**Table of density, band gap and mean nearest-neighbour distance for crystals that contain oxygen**

Here you find calculated density, band gap and mean nearest-neighbour distance for 13 crystals that contain oxygen. The method is PBE, and the program is VASP. The mean atomic mass does not come from the calculations. You can get it from the formula alone.

\begin{tabular}{lrrrr}
\hline
crystal & density (g/cm³) & mean atomic mass (u) & band gap (eV) & mean nearest-neighbour distance (Å) \\
\hline
Sc4ZnCdO8 (F-43m) & 4.483 & 34.69 & 2.94 & 2.10 \\
Hf3TiO8 (C2/m) & 8.082 & 59.28 & 2.46 & 2.03 \\
AgNbO3 (R3c) & 6.555 & 49.75 & 2.16 & 2.01 \\
SnO2 (P6\_3/mmc) & 2.825 & 50.24 & 1.38 & 1.93 \\
Ta3VN4O4 (Cm) & 7.457 & 59.48 & 1.18 & 1.90 \\
ZnCdSn2O4 (Imm2) & 5.337 & 59.90 & 1.16 & 2.12 \\
Ca2TaFeO6 (I4/m) & 5.658 & 41.29 & 0.22 & 2.08 \\
MoS2O9 (P4/mmm) & 3.581 & 25.34 & 0.00 & 1.75 \\
TaFePb2O6 (P4/mmm) & 9.462 & 74.72 & 0.00 & 2.13 \\
Cr3SiO8 (Pmmm) & 4.659 & 26.01 & 0.00 & 1.86 \\
Ca2TaBiO6 (P4/mmm) & 6.168 & 56.61 & 0.00 & 2.23 \\
SrCaRu2O6 (P4/mmm) & 5.750 & 42.58 & 0.00 & 2.13 \\
Ba2VNiO6 (P4/mmm) & 6.237 & 48.03 & 0.00 & 2.09 \\
\hline
\end{tabular}

The mean band gap is 0.07 eV for the 3 crystals that contain calcium. It is 1.13 eV for the remaining crystals. Knowing the band gap of a crystal in this table does not help you guess its mean nearest-neighbour distance. Measured volumes are usually slightly smaller than those from PBE. This makes the calculated densities slightly too low.